**A survey of crystals that contain aluminium by calculated formation energy, volume per atom and density**

For 11 crystals that contain aluminium, the formation energy, volume per atom and density listed here were calculated with PBEsol, using VASP 6.6.1. The mean atomic mass in the table is not a result of the calculations but follows from the formula.

```
crystal          structure  formation energy (eV/atom)  mean atomic mass (u)  volume per atom (Å³)  density (g/cm³)
AlIn2BiAs2              Cm                       −0.13                102.57                  29.1             5.85
AlPtMo6               Pm-3                       −0.20                 99.72                  15.1            10.98
Al3GaTe4              I422                       −0.21                 82.63                  26.4             5.19
SrAl2          cubic Laves                       −0.28                 47.19                  23.0             3.41
AlPd2Ir2As            P4mm                       −0.32                116.53                  15.4            12.60
AlGa5As6                R3                       −0.32                 68.76                  22.7             5.02
Al4GaInAs6            C222                       −0.37                 61.83                  23.7             4.34
Al3Ga2InAs2P4           Cm                       −0.40                 50.75                  21.9             3.84
Al6Co2Ni2CuPt         Pmm2                       −0.62                 54.65                  12.2             7.41
Zr5Al2C3              R-3m                       −0.77                 54.61                  16.2             5.60
AlGaO3              Pmn2_1                       −2.40                 28.94                  14.2             3.38
```

The formation energy ranges from −2.40 eV/atom for AlGaO3 to −0.13 eV/atom for AlIn2BiAs2. Where the formation energy is higher, the mean atomic mass is usually higher too. For SrAl2, the formation energy of −0.28 eV/atom exceeds the −0.37 eV/atom of Al4GaInAs6, yet its mean atomic mass is lower, 47.19 u against 61.83 u, contrary to the trend.